## Calculated mean nearest-neighbour distance, density of states near the Fermi level and work function across films with (100) faces that contain germanium

For 9 films with (100) faces that contain germanium, the table gives the mean nearest-neighbour distance, density of states near the Fermi level and work function that the unnamed code yields at the PBE level.

| crystal | crystal structure | film | mean nearest-neighbour distance (Å) | DOS within 0.2 eV of the Fermi level (states/eV per atom) | work function (eV) |
|---|---|---|---|---|---|
| WMoSi2Ge2(100) | Cmmm | 7.0 Å | 2.565 | 0.7 | 4.306 |
| NbMo3Si2Ge2(100) | – | 10 Å, Nb at the surface | 2.533 | 0.6 | 3.856 |
| MnFeGe4(100) | I422 | 5.9 Å | 2.452 | 0.6 | 4.249 |
| Ni5Pd5Pt2Si5Ge3(100) | – | 8 Å, Pt at the surface | 2.339 | 0.5 | 4.830 |
| TaWSi2GeC(100) | – | 8 Å, C at the surface | 2.254 | 0.5 | 4.508 |
| Ti2Pt6Si3Ge(100) | – | 8 Å, Ti at the surface | 2.479 | 0.5 | 4.574 |
| NiPdSiGe(100) | – | 8 Å, Ge at the surface | 2.352 | 0.4 | 4.582 |
| LaIrGe3(100) | I4mm | 11.2 Å | 2.599 | 0.4 | 3.958 |
| Si2GeC(100) | Pmn2_1 | 5.0 Å | 2.002 | 0.3 | 4.978 |

At 4.978 eV, the work function of Si2GeC(100) exceeds that of every other crystal here, and at 3.856 eV, the work function of NbMo3Si2Ge2(100) falls below all the rest. Where the work function is larger, the mean nearest-neighbour distance is usually smaller. One exception involves NiPdSiGe(100) and TaWSi2GeC(100). The work function of NiPdSiGe(100) is larger (4.582 eV against 4.508 eV), but its mean nearest-neighbour distance is larger (2.352 Å against 2.254 Å).